The table lists the band gap and electron affinity of 19 films with (10-10) faces, as calculated with r2SCAN in VASP. Before the values were calculated, the structures were relaxed with PBE.

```
crystal	crystal structure	film	band gap (eV)	electron affinity (eV)
C(10-10)	P6_3/mmc	8.7 Å, H-capped	2.65	0.5
LiCl(10-10)	wurtzite	10.2 Å	6.49	1.4
SiC(10-10)	P6_3mc	10.7 Å, H-capped	2.96	2.2
BN(10-10)	wurtzite	8.8 Å	4.28	2.3
AlN(10-10)	wurtzite	10.8 Å	3.11	2.7
Sc2AlN3(10-10)	P-3m1	10.8 Å	1.16	2.9
Sc2InN3(10-10)	P-3m1	11.3 Å	0.45	3.3
PbS(10-10)	P6_3mc	3.6 Å	1.03	3.3
MgS(10-10)	P6_3mc	3.5 Å	1.53	3.4
SiGe3(10-10)	P6_3mc	10.4 Å, H-capped	1.02	3.6
ZnS(10-10)	–	13 Å, S at the surface	2.69	3.6
AlP(10-10)	wurtzite	10.1 Å	2.17	3.8
Al2GaB3P3N3(10-10)	P31m	4.8 Å	1.77	3.8
TiTl2As2S6(10-10)	P-3	5.7 Å	1.19	3.9
CdS(10-10)	wurtzite	14.6 Å	1.75	4.4
InAs(10-10)	wurtzite	15.1 Å	0.62	4.5
HfTa2O6(10-10)	P-3m1	6.3 Å	0.19	4.8
InN(10-10)	wurtzite	12.4 Å	0.35	4.9
KAlMo2O8(10-10)	P-3m1	9.7 Å	0.70	5.8
```

Where the band gap is larger, the electron affinity is mostly smaller. One exception is given by CdS(10-10), whose band gap (1.75 eV) is larger than that of Sc2InN3(10-10) (0.45 eV) while its electron affinity (4.4 eV) is larger than that of Sc2InN3(10-10) (3.3 eV). The largest electron affinity in the table is found for KAlMo2O8(10-10) (5.8 eV), the smallest for C(10-10) (0.5 eV). The band gap of C(10-10), 2.65 eV, is close to that of ZnS(10-10), 2.69 eV. The electron affinity, however, is 0.5 eV for C(10-10) and 3.6 eV for ZnS(10-10).